Calculated volume per atom, minimum optical phonon frequency and elastic constant C12 of crystals that contain niobium

This table holds calculated values for 11 crystals that contain niobium. It gives their volume per atom, minimum optical phonon frequency and elastic constant C12. MACE-MPA-0 in MACE was used.

| crystal | structure | volume per atom (Å³) | min. optical phonon at Γ (cm⁻¹) | C12 (GPa) |
|---|---|---|---|---|
| TaNbCrC3 | P3m1 | 10.4 | 98 | 192.39 |
| NbAlTe2 | P-3m1 | 24.2 | 89 | 16.45 |
| RbLiNb2O6 | R3 | 17.0 | 68 | 63.74 |
| TiTaNbRu3 | P4mm | 15.6 | 62 | 116.40 |
| TaNbRu3W | P4mm | 15.7 | 51 | 81.94 |
| SrNb3S6 | R3m | 20.0 | 41 | 68.16 |
| NbSi4Ge2C3 | P3m1 | 14.0 | 26 | 106.43 |
| Nb2Cd3P4 | P-43m | 22.7 | 23 | 63.31 |
| TaNbN2 | P4/mmm | 11.0 | -209 | 403.39 |
| TiNbO4 | P4/mmm | 10.2 | -235 | 276.47 |
| Ba2NbAsO6 | P4/mmm | 14.7 | -410 | 72.10 |

The elastic constant C12 ranges from 16.45 GPa for NbAlTe2 to 403.39 GPa for TaNbN2. Crystals with a higher elastic constant C12 mostly have a smaller volume per atom. The tendency does not hold for TiTaNbRu3 and NbSi4Ge2C3. The elastic constant C12 of TiTaNbRu3 is higher (116.40 GPa, against 106.43 GPa for NbSi4Ge2C3). Its volume per atom is larger (15.6 Å³, against 14.0 Å³). The table lists imaginary phonon frequencies as negative numbers. So a negative value shows that the structure is not stable in this form.